Using AM05 calculations run in SIESTA 5.4.2, the volume per atom, density of states near the Fermi level and density were determined for 7 crystals of three elements. The results are shown below.

| crystal | volume per atom (Å³) | DOS within 0.2 eV of the Fermi level (states/eV per atom) | density (g/cm³) |
|---|---|---|---|
| ZrTi4N5 (Immm) | 9.87 | 0.39 | 5.932 |
| YSc4N5 (I4/mmm) | 11.90 | 0.03 | 4.729 |
| NiCu2Sn (Cmcm) | 13.36 | 0.45 | 9.464 |
| VGaGe (Fdd2) | 14.36 | 0.42 | 7.449 |
| TiTa2Al (P4/mmm) | 16.62 | 1.08 | 10.906 |
| SrPd2Ge2 (I4/mmm) | 19.63 | 0.55 | 7.539 |
| Na6CS (R-3m) | 19.92 | 0.16 | 1.897 |

The two ends of the range in density of states near the Fermi level are marked by TiTa2Al, with 1.08 states/eV per atom, and by YSc4N5, with 0.03 states/eV per atom. The density and the density of states near the Fermi level broadly rise together. Where the density is higher, the density of states near the Fermi level is usually higher too. The trend does not hold for every pair. For YSc4N5 the density is 4.729 g/cm³, higher than the 1.897 g/cm³ of Na6CS, but the density of states near the Fermi level of YSc4N5 is 0.03 states/eV per atom, which is lower than the 0.16 states/eV per atom found for Na6CS.